# Summary of computed defect formation energy, outward shift of the neighbours and maximum shift of a host atom for iodine vacancies

We calculated the defect formation energy, outward shift of the neighbours and maximum shift of a host atom of 11 iodine vacancies with PET-OMat-S as implemented in UPET, and the values are collected in the table.

```
crystal      crystal structure                                                                  defect  defect formation energy (eV)  mean outward shift of neighbours (Å)  max. shift of a host atom (Å)
CuI                zinc blende                                             I vacancy, cell of 31 atoms                          2.01                                 2.346                           2.35
AgI                      I-4m2      I vacancy, +3% biaxial strain in the (001) plane, cell of 31 atoms                          1.40                                 0.721                           0.72
Li2HgI4                  P-42m                                             I vacancy, cell of 27 atoms                          1.74                                 0.535                           0.69
MgI2                         –                                      I vacancy, sheet, cell of 35 atoms                          2.37                                 0.377                           0.38
CsGeI3                     R3m                                             I vacancy, cell of 44 atoms                          1.49                                 0.246                           0.49
TlI                     I4/mmm      I vacancy, +1% biaxial strain in the (001) plane, cell of 31 atoms                          1.90                                 0.187                           0.19
LaCI                         –                                      I vacancy, sheet, cell of 23 atoms                          2.45                                 0.149                           0.18
Cs3La3Si2I4                 Cc                               I vacancy (site 2 of 4), cell of 23 atoms                          3.49                                 0.046                           0.37
La2Ir2I               P6_3/mmc                                             I vacancy, cell of 29 atoms                          3.23                                 0.007                           0.04
Mg2AsI                    P3m1  I vacancy, −0.75% biaxial strain in the (0001) plane, cell of 35 atoms                          3.06                                -0.455                           0.59
Zn2PI                        –                                      I vacancy, sheet, cell of 35 atoms                          2.50                                -0.614                           0.77
```

Crystals with a larger outward shift of the neighbours generally had a lower defect formation energy, although the trend was not strict. Compared with the I vacancy in CsGeI3, the I vacancy in CuI had a larger outward shift of the neighbours (2.346 Å against 0.246 Å) but a higher defect formation energy (2.01 eV against 1.49 eV), contrary to the trend. All defects were neutral, and their energies refer to atoms exchanged with the pure elements.